# A table of maximum gap near the Fermi level and distance to the site's neighbours for point defects in crystals that contain gallium

The maximum gap near the Fermi level and distance to the site's neighbours shown for these 13 point defects in crystals that contain gallium are calculated values, obtained with PBEsol in VASP.

\begin{tabular}{lrrrr}
\hline
crystal & crystal structure & defect & max. gap near the Fermi level (eV) & mean distance to neighbours (Å) \\
\hline
Al2Ga2SbAs3 & Fmm2 & Si-doped, cell of 32 atoms & 0.54 & 2.466 \\
AlGaSbAs & R3m & Si-doped, cell of 28 atoms & 0.33 & 2.401 \\
GaIn2P3 & P3m1 & Cd-doped, cell of 24 atoms & 0.47 & 2.511 \\
Al3Ga2InN6 & P3m1 & Zn-doped, cell of 36 atoms & 1.31 & 2.043 \\
GaInP2 & R3m & Zn-doped, cell of 32 atoms & 0.79 & 2.339 \\
AlGaIn2O6 & P-6m2 & 5.56\% F & 1.59 & 2.077 \\
Ga2O3 & C2/m & 12.5\% Sn & 1.30 & 2.015 \\
ScZnGaO4 & R3m & Cd-doped, cell of 28 atoms & 2.02 & 2.276 \\
Al2GaIn2P5 & R3m & Si-doped, cell of 30 atoms & 1.07 & 2.417 \\
Al2GaP3 & Imm2 & Ge-doped, −2\% biaxial strain in the (100) plane, cell of 30 atoms & 1.03 & 2.360 \\
Al3GaB2N6 & P31m & 25\% Hg & 2.17 & 2.209 \\
AlGaO3 & R32 & F-doped, cell of 40 atoms & 3.56 & 2.092 \\
GaAl3N4 & P-43m & Pb-doped, cell of 32 atoms & 1.90 & 2.243 \\
\hline
\end{tabular}

At the top stands Cd-doped GaIn2P3, whose distance to the site's neighbours of 2.511 Å is the largest in the table. At the other end lies Ga2O3 with 12.5% Sn, at 2.015 Å. As a rule, though not without exceptions, the maximum gap near the Fermi level is smaller where the distance to the site's neighbours is larger. Cd-doped ScZnGaO4 and Ga2O3 with 12.5% Sn do not fit the pattern. The distance to the site's neighbours of Cd-doped ScZnGaO4, 2.276 Å, is larger than that of Ga2O3 with 12.5% Sn, 2.015 Å, but its maximum gap near the Fermi level is larger: 2.02 eV versus 1.30 eV. The distance to the site's neighbours of AlGaIn2O6 with 5.56% F is 2.077 Å, almost that of F-doped AlGaO3, 2.092 Å. Their maximum gaps near the Fermi level, 1.59 eV and 3.56 eV, are clearly apart. A mean distance to the site's neighbours of 2.115 Å for the 4 crystals that contain oxygen stands against 2.332 Å for all the others.